We calculated the volume per atom and lattice parameter b of 7 crystals of space group Cmm2 with optB88-vdW in SIESTA. The table gives the values.

```
crystal     volume per atom (Å³)  b (Å)
Hf2TiNbSe8                25.033   9.03
Hf2TiNbO8                 12.044   6.80
MnCu3Se2S2                20.622   7.90
NiCu3Se2S2                19.122   7.71
FeCu3Se2S2                19.878   7.77
VCu3Se2S2                 20.812   7.89
Hf2TiNbS8                 21.543   8.56
```

Of the crystals in the table, Hf2TiNbSe8 had the largest volume per atom, at 25.033 Å³, and Hf2TiNbO8 the smallest volume per atom, at 12.044 Å³. A larger lattice parameter b tended to go with a larger volume per atom in this set. The tendency did not hold for MnCu3Se2S2 and VCu3Se2S2. Although the lattice parameter b of MnCu3Se2S2 was larger (7.90 Å, compared with 7.89 Å), its volume per atom came out smaller (20.622 Å³, compared with 20.812 Å³).